**Crystals that contain sulfur: minimum direct gap and volume per atom**

Below are 8 crystals that contain sulfur. We calculated their minimum direct gap and volume per atom with PBE, using Quantum ESPRESSO 7.5.

```
crystal	structure	minimum direct gap (eV)	volume per atom (Å³)
Be2TeS	P-4m2	1.624	18.42
Be3CdSe3S	R3m	2.586	19.41
ZnPbS2	R-3m	0.912	21.38
Be3Cd3Se5S	P3m1	0.924	22.66
MgCd3S4	P-4m2	1.441	25.34
Mg4TeSeS2	P3m1	1.329	26.63
Cd3Se2S	P3m1	0.525	28.59
Cs2S	antifluorite	2.524	46.10
```

The volume per atom spans from 18.42 Å³ for Be2TeS to 46.10 Å³ for Cs2S. In this table, volume per atom and minimum direct gap show no clear relation.